Calculated effective hole mass, bulk modulus, elastic constant C33 and longitudinal speed of sound for crystals of four elements

For 9 crystals of four elements, the table gives the effective hole mass, bulk modulus, elastic constant C33 and longitudinal speed of sound as calculated with PBE in the unnamed code.

| crystal | structure | hole mass (mₑ) | bulk modulus (GPa) | C33 (GPa) | longitudinal speed of sound (km/s) |
|---|---|---|---|---|---|
| ScGaIn2O6 | R3 | 2.040 | 162.5 | 226 | 6.47 |
| MgZn2Cd2S5 | R3m | 0.463 | 58.3 | 108 | 4.74 |
| Zr2SiGeO8 | I-4 | 1.586 | 211.1 | 283 | 7.74 |
| MgAlInO4 | R3m | 2.708 | 154.9 | 252 | 7.16 |
| ScAl2In3N6 | P31m | 0.551 | 145.4 | 256 | 6.63 |
| Zn4Cd3HgSe8 | R3m | 0.123 | 48.8 | 91 | 3.66 |
| Zn6Te2SeS3 | P31m | 0.271 | 55.1 | 112 | 4.34 |
| ScZnTlO4 | R3m | 1.384 | 130.4 | 190 | 5.34 |
| Zn3Cd3Se5S | P3m1 | 0.285 | 50.6 | 97 | 3.86 |

For the bulk modulus, the extremes are Zr2SiGeO8 at 211.1 GPa and Zn4Cd3HgSe8 at 48.8 GPa. On the whole, the bulk modulus is higher where the longitudinal speed of sound is higher. Against this tendency, MgAlInO4 has a higher longitudinal speed of sound than ScGaIn2O6 (7.16 km/s against 6.47 km/s) and still a lower bulk modulus (154.9 GPa against 162.5 GPa). Averaged over the 5 crystals that contain zinc, the bulk modulus is 68.6 GPa, compared with 168.5 GPa for the rest.